Using the unnamed code and HSE06, we obtained the distance to the site's neighbours, change in volume per atom and density of states near the Fermi level of 18 point defects in crystals that contain tin, listed in the table that follows.

```
crystal        crystal structure                      defect  mean distance to neighbours (Å)  change in volume (%)  DOS within 0.4 eV of the Fermi level (states/eV per atom)
Ag4SnBi                    F-43m  Si-doped, cell of 24 atoms                           3.3534                -2.112                                                      0.283
LaNiAuSn2                   Cmme  As-doped, cell of 30 atoms                           2.6566                -1.164                                                      0.317
CuSn                   NiAs type  Ga-doped, cell of 32 atoms                           2.6432                -1.279                                                      0.248
Sn5Se7                      C2/m                      10% Bi                           2.7879                 0.294                                                      0.178
Cu2AuPd6Sn3                 Pmmm                      25% Ga                           2.8268                 1.331                                                      0.329
CoSn2                     I4/mcm  Fe-doped, cell of 24 atoms                           2.6917                 0.016                                                      0.312
CuSn2Sb3                      Cc  Pb-doped, cell of 36 atoms                           2.9161                 0.451                                                      0.067
Ag2HgSnTe2Se2               Fmm2  In-doped, cell of 32 atoms                           2.6990                -0.452                                                      0.195
La3SnO3                     C2/m  As-doped, cell of 28 atoms                           2.8664                 3.683                                                      0.152
IrSn2                   fluorite                    12.5% Ge                           2.6464                -2.284                                                      0.385
Nb3Sn                      Pm-3n  Ge-doped, cell of 32 atoms                           2.8546                -1.079                                                      0.894
Cu3Sn                   P6_3/mmc                    5.56% Mn                           2.7661                 1.543                                                      0.233
CuPd2Sn                     Pmmm                    6.25% Au                           2.8485                 0.682                                                      0.380
Pt2Sn3                  P6_3/mmc                    16.7% Ga                           2.9661                -3.284                                                      0.246
Au2PdSn3                    R-3c                    16.7% Ga                           2.6974                -2.760                                                      0.300
Sn                       diamond  Cu-doped, cell of 32 atoms                           2.5457                -1.909                                                      0.246
Ir5Sn7                      I4mm  Bi-doped, cell of 36 atoms                           2.7481                 0.580                                                      0.244
Ti2Sn                   P6_3/mmc  Hf-doped, cell of 36 atoms                           3.0469                 0.769                                                      0.428
```

The density of states near the Fermi level and the change in volume per atom do not appear to be related in any systematic way here. Of all the entries, Ge-doped Nb3Sn reaches the highest density of states near the Fermi level (0.894 states/eV per atom), while Pb-doped CuSn2Sb3 has the lowest density of states near the Fermi level (0.067 states/eV per atom). IrSn2 with 12.5% Ge (0.385 states/eV per atom) and CuPd2Sn with 6.25% Au (0.380 states/eV per atom) match closely in density of states near the Fermi level. Their change in volume per atom, however, is -2.284 % and 0.682 %, respectively.